**Computed density of states near the Fermi level, mean nearest-neighbour distance and band gap of films that contain indium**

The table below contains 16 films that contain indium. For each of them it gives the density of states near the Fermi level, mean nearest-neighbour distance and band gap, which were calculated with PBEsol using VASP.

```json
[
  {"crystal": "InAu3(100)", "crystal structure": "–", "film": "7 Å, Au at the surface", "DOS within 0.2 eV of the Fermi level (states/eV per atom)": 0.4, "mean nearest-neighbour distance (Å)": 2.905, "band gap (eV)": 0.00},
  {"crystal": "In2SbAs(010)", "crystal structure": "Cm", "film": "11.4 Å", "DOS within 0.2 eV of the Fermi level (states/eV per atom)": 0.4, "mean nearest-neighbour distance (Å)": 2.787, "band gap (eV)": 0.00},
  {"crystal": "ScInAu2(110)", "crystal structure": "Heusler", "film": "9.5 Å", "DOS within 0.2 eV of the Fermi level (states/eV per atom)": 0.6, "mean nearest-neighbour distance (Å)": 2.860, "band gap (eV)": 0.00},
  {"crystal": "Zr2InCo2(100)", "crystal structure": "P4/mbm", "film": "10.6 Å", "DOS within 0.2 eV of the Fermi level (states/eV per atom)": 0.8, "mean nearest-neighbour distance (Å)": 2.582, "band gap (eV)": 0.00},
  {"crystal": "InAs(001)", "crystal structure": "rock salt", "film": "11.3 Å", "DOS within 0.2 eV of the Fermi level (states/eV per atom)": 0.5, "mean nearest-neighbour distance (Å)": 2.771, "band gap (eV)": 0.00},
  {"crystal": "InNiAg(100)", "crystal structure": "I4mm", "film": "6.3 Å", "DOS within 0.2 eV of the Fermi level (states/eV per atom)": 0.6, "mean nearest-neighbour distance (Å)": 2.584, "band gap (eV)": 0.00},
  {"crystal": "Sc3In(111)", "crystal structure": "–", "film": "8 Å, In at the surface", "DOS within 0.2 eV of the Fermi level (states/eV per atom)": 1.6, "mean nearest-neighbour distance (Å)": 3.116, "band gap (eV)": 0.00},
  {"crystal": "GaInSb2(010)", "crystal structure": "Cm", "film": "11.4 Å", "DOS within 0.2 eV of the Fermi level (states/eV per atom)": 0.4, "mean nearest-neighbour distance (Å)": 2.871, "band gap (eV)": 0.00},
  {"crystal": "In3Ni2(0001)", "crystal structure": "P-3m1", "film": "21.1 Å", "DOS within 0.2 eV of the Fermi level (states/eV per atom)": 0.3, "mean nearest-neighbour distance (Å)": 2.618, "band gap (eV)": 0.00},
  {"crystal": "In4CdAu(110)", "crystal structure": "–", "film": "9 Å, Cd at the surface", "DOS within 0.2 eV of the Fermi level (states/eV per atom)": 0.4, "mean nearest-neighbour distance (Å)": 2.867, "band gap (eV)": 0.00},
  {"crystal": "In4Cu(110)", "crystal structure": "Ccce", "film": "11.0 Å", "DOS within 0.2 eV of the Fermi level (states/eV per atom)": 0.4, "mean nearest-neighbour distance (Å)": 2.661, "band gap (eV)": 0.00},
  {"crystal": "Cr2In(110)", "crystal structure": "I4/mmm", "film": "4.3 Å", "DOS within 0.2 eV of the Fermi level (states/eV per atom)": 1.0, "mean nearest-neighbour distance (Å)": 2.293, "band gap (eV)": 0.00},
  {"crystal": "In3W2(110)", "crystal structure": "–", "film": "13 Å, W at the surface", "DOS within 0.2 eV of the Fermi level (states/eV per atom)": 1.1, "mean nearest-neighbour distance (Å)": 2.848, "band gap (eV)": 0.00},
  {"crystal": "In2Pt(110)", "crystal structure": "antifluorite", "film": "9.0 Å", "DOS within 0.2 eV of the Fermi level (states/eV per atom)": 0.4, "mean nearest-neighbour distance (Å)": 2.718, "band gap (eV)": 0.00},
  {"crystal": "MgGaIn(010)", "crystal structure": "–", "film": "9 Å, Ga at the surface", "DOS within 0.2 eV of the Fermi level (states/eV per atom)": 0.4, "mean nearest-neighbour distance (Å)": 2.815, "band gap (eV)": 0.00},
  {"crystal": "BaIn2SiGe(100)", "crystal structure": "I4mm", "film": "9.2 Å", "DOS within 0.2 eV of the Fermi level (states/eV per atom)": 0.5, "mean nearest-neighbour distance (Å)": 2.839, "band gap (eV)": 0.00}
]
```

The mean nearest-neighbour distance ranges from 2.293 Å for Cr2In(110) to 3.116 Å for Sc3In(111). The density of states near the Fermi level does not follow the mean nearest-neighbour distance in any clear way here. Although GaInSb2(010) and In3W2(110) are almost equal in mean nearest-neighbour distance (2.871 Å against 2.848 Å), the density of states near the Fermi level of GaInSb2(010) is 0.4 states/eV per atom and that of In3W2(110) is 1.1 states/eV per atom.